## Density and volume per atom of crystals that contain lead

For 18 crystals that contain lead I have put together the density and volume per atom below. None of these numbers are measured. They come from MACE-MPA-0 calculations run in MACE 0.3.16. The mean atomic mass is not a result of the calculations. It follows directly from the formula.

| crystal | structure | density (g/cm³) | mean atomic mass (u) | volume per atom (Å³) |
|---|---|---|---|---|
| BaSrPb2S4O16 | Pm | 4.96 | 42.65 | 14.288 |
| Sn4PbS5 | I4/mmm | 5.48 | 84.23 | 25.546 |
| MgZnPb2Sb4 | I-4 | 5.90 | 123.89 | 34.859 |
| Si2SnPbO8 | Imm2 | 6.50 | 42.51 | 10.861 |
| CdPbTe2O6 | Pm | 6.58 | 67.08 | 16.916 |
| Li2WPbO6 | P4/m | 6.62 | 50.09 | 12.561 |
| Ge3PbTe4 | Cmmm | 6.64 | 116.94 | 29.250 |
| SnPb2Te2Se | Cm | 7.30 | 144.55 | 32.901 |
| CdSnPb4Te6 | P-3m1 | 7.48 | 152.13 | 33.773 |
| SrRu2PbO6 | Imm2 | 7.75 | 59.30 | 12.710 |
| Pb6Te4SeS | Cmmm | 7.75 | 155.39 | 33.294 |
| Pb4TeSe3 | Pm-3m | 7.83 | 149.16 | 31.652 |
| La5AgPb3 | P6_3/mcm | 8.04 | 158.22 | 32.689 |
| NbFePb2O6 | P4/mmm | 8.19 | 65.91 | 13.372 |
| LaTaPb2O6 | C2/m | 8.71 | 83.03 | 15.837 |
| BaHf2PbO6 | I4mm | 8.97 | 79.75 | 14.767 |
| BaPb3 | R-3m | 9.00 | 189.73 | 35.001 |
| PtSnPbC | P3m1 | 10.28 | 133.25 | 21.515 |

On the whole, the mean atomic mass goes up with the volume per atom: where the volume per atom is larger, the mean atomic mass is mostly higher too. Compare MgZnPb2Sb4 with La5AgPb3: the volume per atom is 34.859 Å³ for MgZnPb2Sb4 and 32.689 Å³ for La5AgPb3, so MgZnPb2Sb4 has the larger volume per atom. Even so, its mean atomic mass of 123.89 u is lower than the 158.22 u of La5AgPb3. The volume per atom is almost identical for MgZnPb2Sb4 and BaPb3, at 34.859 Å³ and 35.001 Å³. Their mean atomic mass is not: 123.89 u for MgZnPb2Sb4 and 189.73 u for BaPb3.